Calculations with PBEsol in VASP were carried out for 8 crystals of space group P2/m. The table gives the resulting maximum atomic spin moments. The column for mean atomic mass requires no calculation of the kind described above. It is determined by the formula.

| crystal | mean atomic mass (u) | max. spin moment of an atom (μB) |
|---|---|---|
| Na3Cr3GeO8 | 28 | 2.73 |
| FeCo2Ni | 58 | 2.53 |
| CrMoGe2S2 | 60 | 1.49 |
| FeCo2Pd | 70 | 2.71 |
| Zr2Hf3CrN6 | 71 | 0.00 |
| MnCoSn2 | 88 | 2.73 |
| FeCo2Pt | 92 | 2.66 |
| CoCuPt2 | 128 | 1.85 |

The maximum atomic spin moment and the mean atomic mass do not appear to be related in any clear way here. Taking the 3 crystals that contain chromium as a group gives a mean maximum atomic spin moment of 1.41 μB, compared with 2.50 μB for the rest of the table. For FeCo2Ni 2.53 μB, FeCo2Pd 2.71 μB, FeCo2Pt 2.66 μB, which differ only by one element taken down its group, no uniform direction of change in the maximum atomic spin moment is found. Whether each of these crystals can be made is not settled by such calculations, and several exist only on paper.